Calculated density and lattice parameter a for crystals with the rock-salt structure

We calculated density and lattice parameter a for 8 crystals with the rock-salt structure. All values come from PET-MAD-S 1.6 calculations carried out in UPET 0.3.1.

| crystal | density (g/cm³) | a (Å) |
|---|---|---|
| CdS | 5.940 | 5.45 |
| InAs | 6.855 | 5.69 |
| ZnTe | 6.805 | 5.73 |
| YAs | 5.519 | 5.82 |
| GeTe | 6.241 | 5.97 |
| SrTe | 4.774 | 6.69 |
| BaTe | 5.035 | 7.04 |
| RbI | 3.483 | 7.40 |

Of all the entries, InAs reaches the highest density and RbI the lowest, with 6.855 g/cm³ and 3.483 g/cm³ respectively. On the whole, density and lattice parameter a move in opposite directions here: where the density is higher, the lattice parameter a is mostly smaller. The tendency does not hold for ZnTe and CdS. Although the density of ZnTe is higher (6.805 g/cm³ compared with 5.940 g/cm³), its lattice parameter a of 5.73 Å is larger than the 5.45 Å of CdS.